Calculations with MACE-MPA-0 in MACE gave the mean nearest-neighbour distance and formation energy shown here. The table contains 11 crystals that contain titanium.

<table>
<tr><th>crystal</th><th>structure</th><th>mean nearest-neighbour distance (Å)</th><th>formation energy (eV/atom)</th></tr>
<tr><td>ScTi6Nb</td><td>P-6m2</td><td>2.874</td><td>0.054</td></tr>
<tr><td>TiNbMo2</td><td>C2/m</td><td>2.728</td><td>-0.080</td></tr>
<tr><td>Ti2AlGa</td><td>Cmmm</td><td>2.803</td><td>-0.451</td></tr>
<tr><td>ZrTiSi2Ge2</td><td>F222</td><td>2.653</td><td>-0.467</td></tr>
<tr><td>Ti2TaSi6</td><td>C222</td><td>2.549</td><td>-0.535</td></tr>
<tr><td>ZrTi2MoSi4</td><td>Pm</td><td>2.487</td><td>-0.679</td></tr>
<tr><td>TiPt</td><td>Pmma</td><td>2.742</td><td>-0.935</td></tr>
<tr><td>ZrTiSe4</td><td>C2/m</td><td>2.495</td><td>-1.064</td></tr>
<tr><td>ZrTiS4</td><td>Pmmn</td><td>2.433</td><td>-1.284</td></tr>
<tr><td>ZrTiGe2O8</td><td>I-4m2</td><td>1.817</td><td>-2.476</td></tr>
<tr><td>ZrHf2TiO8</td><td>P2</td><td>2.024</td><td>-3.530</td></tr>
</table>

Among these crystals, the formation energy is highest for ScTi6Nb (0.054 eV/atom). It is lowest for ZrHf2TiO8 (-3.530 eV/atom). Crystals with a higher formation energy mostly have a larger mean nearest-neighbour distance as well. This is a tendency, and exceptions occur. ZrTiSi2Ge2 and TiPt form an exception. The formation energy of ZrTiSi2Ge2 is -0.467 eV/atom, against -0.935 eV/atom for TiPt. The mean nearest-neighbour distance of ZrTiSi2Ge2 is 2.653 Å, which is smaller than the 2.742 Å of TiPt. For the 6 crystals that contain zirconium, the formation energy averages -1.583 eV/atom. For all others it averages -0.389 eV/atom.